Results for crystals of space group I4/mmm: density of states near the Fermi level, elastic constant C33, shear modulus and Poisson's ratio

For 9 crystals of space group I4/mmm, the table shows the density of states near the Fermi level, elastic constant C33, shear modulus and Poisson's ratio. These were obtained from PBEsol calculations in Quantum ESPRESSO.

```
crystal,DOS within 0.2 eV of the Fermi level (states/eV per atom),C33 (GPa),shear modulus (GPa),Poisson's ratio
VAl3,0.2,277.20,105.35,0.1765
SrFe2As2,0.6,74.81,47.43,0.2614
YRu2Si2,0.5,242.61,83.46,0.2826
TiMo2,0.8,345.59,94.57,0.3049
CaNi2As2,0.5,156.65,43.56,0.3087
Hf2Hg,0.8,141.77,49.68,0.3253
TlNi2S2,0.9,65.26,20.24,0.3425
RbO2,1.8,81.32,7.34,0.3687
ZrV2Co2,0.8,238.38,45.14,0.3805
```

The density of states near the Fermi level and the Poisson's ratio tend to rise together. Where the density of states near the Fermi level is higher, the Poisson's ratio is mostly higher too. Compare TlNi2S2 with ZrV2Co2. The density of states near the Fermi level is higher for TlNi2S2 (0.9 states/eV per atom) than for ZrV2Co2 (0.8 states/eV per atom). Still, the Poisson's ratio of TlNi2S2 is lower, at 0.3425 against 0.3805. The density of states near the Fermi level of RbO2 is 1.8 states/eV per atom, the highest in the table. The density of states near the Fermi level of VAl3 is 0.2 states/eV per atom, the lowest.